**Computed volume per atom, lattice parameter c and band gap of selected crystals of space group I4_1/amd that contain oxygen**

We calculated the volume per atom, lattice parameter c and band gap of 6 crystals of space group I4_1/amd that contain oxygen with PBE+D3(BJ), using VASP. The results are collected in the table.

| crystal | volume per atom (Å³) | c (Å) | band gap (eV) |
|---|---|---|---|
| AuO2 | 13.95 | 9.5276 | 0.000 |
| MnO2 | 10.41 | 8.9600 | 0.000 |
| CaZnO2 | 11.87 | 8.6847 | 2.401 |
| MgZnO2 | 9.62 | 8.5485 | 1.870 |
| SiO2 | 8.68 | 8.4702 | 6.013 |
| H2O | 6.23 | 6.7658 | 5.366 |

On the whole, a larger band gap goes together with a smaller lattice parameter c in this table. One exception is CaZnO2. Its band gap is larger than that of MgZnO2 (2.401 eV against 1.870 eV), and still its lattice parameter c, at 8.6847 Å, is larger than that of MgZnO2, at 8.5485 Å.